The following values of minimum direct gaps for 8 crystals that contain cadmium are calculated, not measured. The calculations used PBEsol+D3 as implemented in SIESTA 5.4.2. The crystal structures were relaxed beforehand with r2SCAN. The mean atomic mass given for each crystal follows from its formula alone.

```
crystal	structure	minimum direct gap (eV)	mean atomic mass (u)
Al2CdS4	I-4	2.90	42.09
Mg3ZnCd2Te6	Cm	1.39	94.06
Mg2Cd3Te5	R3m	1.17	102.38
Cd2Ge2N3Cl3	R3	0.98	51.85
GaInCdO4	R3m	0.61	51.56
Cd5Te4Se	I-4m2	0.57	115.14
Zn3CdHgSe5	Imm2	0.56	90.40
Cd6TeSe3S2	Pm	0.38	91.92
```

Al2CdS4 has the largest minimum direct gap in the table, at 2.90 eV, while Cd6TeSe3S2 has the smallest, at 0.38 eV. Within this set, the mean atomic mass and the minimum direct gap vary largely independently of each other.